**Poisson's ratio, Young's modulus, net spin moment per atom and density computed for crystals of space group I4/mmm**

Below are calculated values of the Poisson's ratio, Young's modulus, net spin moment per atom and density for 9 crystals of space group I4/mmm, obtained with PBE in VASP.

<table>
<tr><th>crystal</th><th>Poisson's ratio</th><th>Young's modulus (GPa)</th><th>net moment per atom (μB)</th><th>density (g/cm³)</th></tr>
<tr><td>Fe2Ni</td><td>0.3606</td><td>135.03</td><td>1.88</td><td>8.25</td></tr>
<tr><td>CoCu2</td><td>0.3403</td><td>146.71</td><td>0.53</td><td>8.85</td></tr>
<tr><td>Ni</td><td>0.3252</td><td>207.56</td><td>0.00</td><td>9.00</td></tr>
<tr><td>FeCo4</td><td>0.3142</td><td>223.88</td><td>1.82</td><td>8.75</td></tr>
<tr><td>TiAl2Co2</td><td>0.2933</td><td>174.79</td><td>0.51</td><td>5.44</td></tr>
<tr><td>AlFe2W</td><td>0.2759</td><td>294.98</td><td>0.00</td><td>10.59</td></tr>
<tr><td>Mn</td><td>0.2523</td><td>224.22</td><td>0.00</td><td>7.95</td></tr>
<tr><td>Fe</td><td>0.2427</td><td>294.66</td><td>0.00</td><td>8.62</td></tr>
<tr><td>MnSi2</td><td>0.2294</td><td>305.68</td><td>0.31</td><td>5.21</td></tr>
</table>

Across the table, the Poisson's ratio ranges from 0.2294 for MnSi2 to 0.3606 for Fe2Ni. There is a general tendency for the Young's modulus to be lower where the Poisson's ratio is higher. A counterexample is Ni, whose Poisson's ratio (0.3252) is higher than that of TiAl2Co2 (0.2933) but whose Young's modulus (207.56 GPa) is higher than the value for TiAl2Co2 (174.79 GPa).